### Computed defect formation energy and outward shift of the neighbours for iron vacancies

The table below lists the defect formation energy and outward shift of the neighbours of 9 iron vacancies, all calculated with SevenNet-l3i5 in SevenNet.

\begin{tabular}{lrrrr}
\hline
crystal & crystal structure & defect & defect formation energy (eV) & mean outward shift of neighbours (Å) \\
\hline
AlFe3 & Cu3Au type & Fe vacancy, cell of 31 atoms & 1.7 & -0.01 \\
NbFeSb & half-Heusler & Fe vacancy, cell of 23 atoms & 1.6 & -0.03 \\
Fe2Ni3Pt3 & P-4m2 & Fe vacancy (next to 4 Ni and 8 Pt), cell of 31 atoms & 1.2 & -0.03 \\
FeNi & P4/mmm & Fe vacancy, −4.5\% biaxial strain in the (001) plane, cell of 31 atoms & 0.8 & -0.04 \\
FePd & P4/mmm & Fe vacancy, +1.2\% biaxial strain in the (001) plane, cell of 31 atoms & 1.1 & -0.05 \\
Fe7Co & Im-3m & Fe vacancy (next to 8 Fe), cell of 31 atoms & 1.6 & -0.05 \\
SrFe2As2 & I4/mmm & Fe vacancy, cell of 24 atoms & 0.2 & -0.09 \\
Fe3Mo3N & Fd-3m & Fe vacancy (6-fold site), cell of 27 atoms & 2.1 & -0.10 \\
KFeSe2 & C2/c & Fe vacancy, cell of 31 atoms & 1.3 & -0.15 \\
\hline
\end{tabular}

Between the Fe vacancy in KFeSe2, at -0.15 Å, and the Fe vacancy in AlFe3, at -0.01 Å, lie the outward shifts of the neighbours of all the other crystals. In these crystals, the defect formation energy does not follow the outward shift of the neighbours in any clear way.

The defect energies apply to neutral defects and count atoms as exchanged with the pure elements.